Here we list 12 films that contain carbon together with their work function and density of states near the Fermi level. The values are results of r2SCAN calculations that we run in VASP. All structures come from a prior relaxation with PBEsol.

```json
[
  {"crystal": "Si2GeC(11-20)", "crystal structure": "P3m1", "film": "5.2 Å", "work function (eV)": 4.746, "DOS within 0.2 eV of the Fermi level (states/eV per atom)": 0.182},
  {"crystal": "Ta2NbC3(10-11)", "crystal structure": "P-62m", "film": "10.0 Å", "work function (eV)": 4.732, "DOS within 0.2 eV of the Fermi level (states/eV per atom)": 0.335},
  {"crystal": "Ge3C(11-20)", "crystal structure": "P-6m2", "film": "5.4 Å", "work function (eV)": 4.693, "DOS within 0.2 eV of the Fermi level (states/eV per atom)": 0.239},
  {"crystal": "Ta2SeC(010)", "crystal structure": "Imm2", "film": "8.1 Å", "work function (eV)": 4.583, "DOS within 0.2 eV of the Fermi level (states/eV per atom)": 0.521},
  {"crystal": "VC(001)", "crystal structure": "rock salt", "film": "10.3 Å", "work function (eV)": 4.272, "DOS within 0.2 eV of the Fermi level (states/eV per atom)": 0.540},
  {"crystal": "HfC(001)", "crystal structure": "rock salt", "film": "11.5 Å", "work function (eV)": 4.175, "DOS within 0.2 eV of the Fermi level (states/eV per atom)": 0.127},
  {"crystal": "TaSiC2(11-20)", "crystal structure": "R3m", "film": "8.0 Å", "work function (eV)": 4.152, "DOS within 0.2 eV of the Fermi level (states/eV per atom)": 0.204},
  {"crystal": "V2WC3(10-10)", "crystal structure": "P-62c", "film": "8.5 Å", "work function (eV)": 4.124, "DOS within 0.2 eV of the Fermi level (states/eV per atom)": 0.456},
  {"crystal": "HfTiC2(110)", "crystal structure": "P4/mmm", "film": "8.9 Å", "work function (eV)": 4.059, "DOS within 0.2 eV of the Fermi level (states/eV per atom)": 0.143},
  {"crystal": "HfNbC2(10-10)", "crystal structure": "R-3m", "film": "5.5 Å", "work function (eV)": 4.017, "DOS within 0.2 eV of the Fermi level (states/eV per atom)": 0.531},
  {"crystal": "Nb2CN(001)", "crystal structure": "Pmmn", "film": "12.5 Å", "work function (eV)": 3.333, "DOS within 0.2 eV of the Fermi level (states/eV per atom)": 0.426},
  {"crystal": "LaC2(110)", "crystal structure": "I4/mmm", "film": "11.0 Å", "work function (eV)": 2.283, "DOS within 0.2 eV of the Fermi level (states/eV per atom)": 0.348}
]
```

VC(001) shows the highest density of states near the Fermi level in the table, at 0.540 states/eV per atom, while HfC(001) has the lowest, at 0.127 states/eV per atom. In this table, density of states near the Fermi level and work function show no clear relation.